Crystals of space group Pm: formation energy, mean nearest-neighbour distance and density

Calculated values of formation energy, mean nearest-neighbour distance and density are given for 17 crystals of space group Pm. The calculations used rev-vdW-DF2 in VASP. Mean atomic masses are given for reference and follow from the formulae.

| crystal | formation energy (eV/atom) | mean nearest-neighbour distance (Å) | mean atomic mass (u) | density (g/cm³) |
|---|---|---|---|---|
| Hg3SnTeSe3 | -0.099 | 2.72 | 135.62 | 7.630 |
| WAsI | 0.126 | 2.66 | 128.55 | 9.112 |
| HfWMo2Te7Se | -0.345 | 2.71 | 127.20 | 8.235 |
| In3SbTe6 | -0.217 | 2.96 | 123.18 | 6.507 |
| WMo3Te7Se | -0.231 | 2.72 | 120.32 | 7.969 |
| WAsBr | -0.020 | 2.58 | 112.89 | 8.865 |
| SnPbSeS | -0.548 | 2.75 | 109.24 | 6.728 |
| ScGeSbTe3Se | -0.556 | 2.83 | 100.16 | 5.843 |
| ReSeS | -0.340 | 2.44 | 99.08 | 8.552 |
| TaWSe2S2 | -0.854 | 2.49 | 97.81 | 8.122 |
| Sb3As5Se12 | -0.152 | 2.56 | 84.38 | 5.467 |
| TiTeSe2 | -0.741 | 2.60 | 83.35 | 6.023 |
| V3MoTe2Se6 | -0.586 | 2.53 | 81.48 | 6.332 |
| ZrSnSe2S2 | -0.917 | 2.60 | 72.00 | 4.862 |
| NbSn3S8 | -0.644 | 2.53 | 58.79 | 4.321 |
| ZrSn3S8 | -0.777 | 2.58 | 58.65 | 4.221 |
| Zn3SnS4 | -0.648 | 2.33 | 55.39 | 3.814 |

Values of formation energy range from -0.917 eV/atom for ZrSnSe2S2 to 0.126 eV/atom for WAsI. The mean atomic mass and the formation energy broadly move together: crystals with a higher mean atomic mass generally have a higher formation energy. Compare HfWMo2Te7Se with Sb3As5Se12: the mean atomic mass is 127.20 u against 84.38 u, so higher for HfWMo2Te7Se, while the formation energy of HfWMo2Te7Se is lower, -0.345 eV/atom against -0.152 eV/atom.